Comparison of band gap, formation energy and mean nearest-neighbour distance across crystals of space group Cmcm

Calculations with vdW-DF-cx in SIESTA were carried out for 8 crystals of space group Cmcm, and the resulting band gap, formation energy and mean nearest-neighbour distance are tabulated below.

| crystal | band gap (eV) | formation energy (eV/atom) | mean nearest-neighbour distance (Å) |
|---|---|---|---|
| NbAgSe2O7 | 1.206 | -1.25 | 1.8726 |
| TaNbO5 | 1.193 | -2.71 | 1.9084 |
| NbAuSe2O7 | 0.553 | -1.11 | 1.8758 |
| NbCuSe2O7 | 0.229 | -1.21 | 1.8571 |
| Al2In | 0.000 | 0.14 | 2.8836 |
| ZrTiGe | 0.000 | -0.66 | 2.6697 |
| Ti2NbN3 | 0.000 | -1.93 | 2.1126 |
| TaNbSe5 | 0.000 | -0.14 | 2.4366 |

Crystals with a larger band gap are generally found to have a smaller mean nearest-neighbour distance, although the trend is not followed in every case. If TaNbO5 is compared with NbCuSe2O7, the tendency is seen to be reversed. The band gap of TaNbO5 (1.193 eV) is larger than that of NbCuSe2O7 (0.229 eV), whereas its mean nearest-neighbour distance (1.9084 Å) is larger than that of NbCuSe2O7 (1.8571 Å). Along NbCuSe2O7 0.229 eV, NbAgSe2O7 1.206 eV, NbAuSe2O7 0.553 eV, where one element moves down its group while the rest is kept fixed, the band gap rises at some steps and falls at others.